For 11 crystals with the fluorite structure, we calculated the density and lattice parameter a with PBE in VASP, and the results are listed in the table.

| crystal | density (g/cm³) | a (Å) |
|---|---|---|
| CuPt2 | 15.4 | 5.801 |
| ZnPt2 | 15.0 | 5.866 |
| GaW2 | 13.8 | 5.956 |
| HfF2 | 9.3 | 5.359 |
| AgPd2 | 9.2 | 6.150 |
| MnAg2 | 7.4 | 6.247 |
| TlAs2 | 7.3 | 6.847 |
| InSb2 | 6.3 | 7.244 |
| SbSe2 | 5.7 | 6.900 |
| CsAs2 | 4.1 | 7.689 |
| RbCu2 | 3.2 | 7.614 |

In most cases, going to a crystal with a larger lattice parameter a brings a lower density. A counterexample is ZnPt2, which has a larger lattice parameter a than HfF2 (5.866 Å against 5.359 Å) and still a density that is higher (15.0 g/cm³ against 9.3 g/cm³). If we sort the table by lattice parameter a, CsAs2 comes out on top with 7.689 Å and HfF2 at the bottom with 5.359 Å.